We ran PET-MAD-S 1.6+D3(BJ) calculations in UPET for 18 crystals that contain selenium. The table gives the resulting Young's modulus and density for each of them.

```
crystal	Young's modulus (GPa)	density (g/cm³)
AlPSe2S2 (P-4)	25.5	3.002
Hg6Te4SeS (C222)	32.2	7.827
Ga2In2TeSeS2 (P3)	33.8	4.973
Al4Te2SeS (P31m)	37.7	3.610
In4TeSeS2 (P3m1)	38.1	5.232
Cd6SeS5 (P3m1)	39.0	4.960
Mg3CdTe2SeS (Pmm2)	40.7	3.971
AlAgTeSe (I2_12_12_1)	41.2	5.242
HfPtSe4 (C2/m)	41.4	8.117
Ga12Te9Se2S (P31m)	43.5	5.281
BiSb3Te3Se3 (Cm)	45.2	6.537
GeSn2Se4S2 (Cm)	48.6	5.338
Sb4Se3S3 (C2/m)	50.6	5.301
SbAsTeSe2 (P2/m)	51.0	6.024
Zn2Cd2TeSe2S (P31m)	51.8	5.424
Zr3SnSe6S2 (Pm)	52.5	5.130
SnSeS (P3m1)	52.8	5.214
Zn2SeS (P-4m2)	83.5	4.830
```

Sorting by density leaves the Young's modulus without a clear pattern. Averaged over the 3 crystals that contain aluminium, the Young's modulus is 34.8 GPa. For the others it is 47.0 GPa.